### Computed effective hole mass and minimum direct gap for crystals of space group Cmm2

Calculation setup: GLLB-SC, code GPAW. The table gives effective hole mass and minimum direct gap for 8 crystals of space group Cmm2. The input structures are r2SCAN-relaxed. The mean atomic mass is not a calculated result. It follows directly from the formula.

```
crystal       hole mass (mₑ)  minimum direct gap (eV)  mean atomic mass (u)
Nb2MoO8                2.697                     3.24                    37
Ta2MoO8                2.552                     3.08                    53
Hf2SiGeO8              2.112                     5.35                    49
NbCu3Se2S2             0.651                     2.93                    63
VCu3Se2S2              0.608                     1.87                    58
Mg3Zn3Cd2S8            0.604                     3.93                    47
Mg3Zn3Cd2Se8           0.424                     2.80                    70
Mg3Zn3Cd2Te8           0.329                     2.45                    95
```

In most cases, the crystal with the larger effective hole mass has the lower mean atomic mass. Ta2MoO8 goes against this: its effective hole mass is larger than that of Mg3Zn3Cd2S8 (2.552 mₑ against 0.604 mₑ), yet its mean atomic mass is higher (53 u against 47 u). Effective hole mass ranges from 0.329 mₑ for Mg3Zn3Cd2Te8 to 2.697 mₑ for Nb2MoO8.